# Computed densities of states near the Fermi level of crystals that contain molybdenum

The densities of states near the Fermi level given here for 12 crystals that contain molybdenum were obtained by calculation, using PBE as implemented in VASP. The crystal structures had been relaxed with PBEsol before these calculations were made. Unlike the other columns, the mean atomic mass was not calculated but taken from the formula of each crystal.

| crystal | mean atomic mass (u) | DOS within 0.2 eV of the Fermi level (states/eV per atom) |
|---|---|---|
| MoN (I4/mmm) | 55 | 0.448 |
| WMoGe (I-4m2) | 117 | 0.728 |
| HfMoCN (P3m1) | 75 | 0.354 |
| CoNiMoSi6 (Imm2) | 42 | 0.276 |
| Zn7Mo (Fm-3m) | 69 | 0.295 |
| AgMo7 (C2/m) | 97 | 0.678 |
| TaMo (Cmmm) | 138 | 0.671 |
| W6Mo (Fmmm) | 171 | 0.461 |
| Mn3Zn4Mo (P4/mmm) | 65 | 0.539 |
| GaMo3 (Pm-3n) | 89 | 0.451 |
| Ta2Nb2Mo2C3 (C2/m) | 86 | 0.372 |
| MoSi4C5 (P3m1) | 27 | 0.161 |

The density of states near the Fermi level and the mean atomic mass tend to go together in this table: a higher density of states near the Fermi level usually comes with a higher mean atomic mass. AgMo7 and W6Mo go against this tendency. The density of states near the Fermi level of AgMo7 (0.678 states/eV per atom) is higher than that of W6Mo (0.461 states/eV per atom), yet its mean atomic mass (97 u) is lower than the mean atomic mass of W6Mo (171 u). Among the crystals, 3 contain carbon. Their mean density of states near the Fermi level is 0.296 states/eV per atom, compared with 0.505 states/eV per atom for the others. The density of states near the Fermi level ranges from 0.161 states/eV per atom for MoSi4C5 to 0.728 states/eV per atom for WMoGe.